**Calculated work function and surface energy for films with (001) faces**

I ran PBEsol calculations in VASP for 10 films with (001) faces, and the table collects the resulting work function and surface energy.

| crystal | crystal structure | film | work function (eV) | surface energy (J/m²) |
|---|---|---|---|---|
| K(001) | bcc | 7.8 Å | 2.144 | 0.13 |
| Nb2CrCN2(001) | Immm | 13.8 Å | 3.486 | 2.03 |
| TiSi2(001) | Fddd | 8.5 Å | 3.785 | 2.16 |
| Fe(001) | bcc | 4.2 Å | 3.926 | 2.95 |
| Ta(001) | bcc | 6.6 Å | 3.943 | 3.03 |
| Hf2Au(001) | I4/mmm | 17.3 Å | 4.117 | 2.91 |
| HfNi2Si(001) | Pmma | 18.1 Å | 4.122 | 2.70 |
| NiH(001) | rock salt | 5.6 Å | 4.947 | 1.57 |
| Si2C3(001) | C2/m | 16.9 Å | 5.376 | 1.18 |
| CoIr2(001) | C2/c | 6.5 Å | 5.398 | 2.52 |

If I sort the table by surface energy, Ta(001) comes out on top at 3.03 J/m² and K(001) at the bottom at 0.13 J/m². I looked for a link between the surface energy and the work function in these crystals and did not find a clear one.